For 9 crystals that contain silicon, the table gives the densities of states near the Fermi level. These are calculated values, obtained with r2SCAN+SOC in the unnamed plane-wave code. Before these calculations, the structures were relaxed with a different method, r2SCAN. Note the difference in origin: the mean atomic mass follows from the formula, while the other values were calculated.

```
crystal,structure,mean atomic mass (u),DOS within 0.2 eV of the Fermi level (states/eV per atom)
HfTi2NbSi4,Pmmm,59.9,0.540
ZrRuSi,P-62m,73.5,0.429
NbSi2,P6_422,49.7,0.351
VWSi2Ge2,Amm2,72.7,0.325
Zn3Ag3Si2,Pmm2,72.0,0.294
HfSi2,Cmcm,78.2,0.237
W2MoSi4Ge2,Fmm2,80.1,0.090
SiSn2Pb,P2_1/m,118.2,0.075
W2MoSi5Ge,Cm,75.2,0.074
```

The density of states near the Fermi level ranges from 0.074 states/eV per atom for W2MoSi5Ge up to 0.540 states/eV per atom for HfTi2NbSi4. Crystals with a higher density of states near the Fermi level mostly have a lower mean atomic mass.

One exception: ZrRuSi has a higher density of states near the Fermi level than Zn3Ag3Si2 (0.429 states/eV per atom against 0.294 states/eV per atom), while its mean atomic mass is higher (73.5 u against 72.0 u). The same kind of exception appears with W2MoSi4Ge2 and W2MoSi5Ge. Here W2MoSi4Ge2 is the one with the higher density of states near the Fermi level, 0.090 states/eV per atom as opposed to 0.074 states/eV per atom, yet the mean atomic mass of W2MoSi4Ge2, 80.1 u, is higher than the 75.2 u found for W2MoSi5Ge. Of the crystals in the table, 3 contain germanium. Their mean density of states near the Fermi level is 0.163 states/eV per atom, while that of the others is 0.321 states/eV per atom. Although SiSn2Pb and W2MoSi5Ge are nearly equal in density of states near the Fermi level, at 0.075 states/eV per atom and 0.074 states/eV per atom, they differ clearly in mean atomic mass, at 118.2 u and 75.2 u.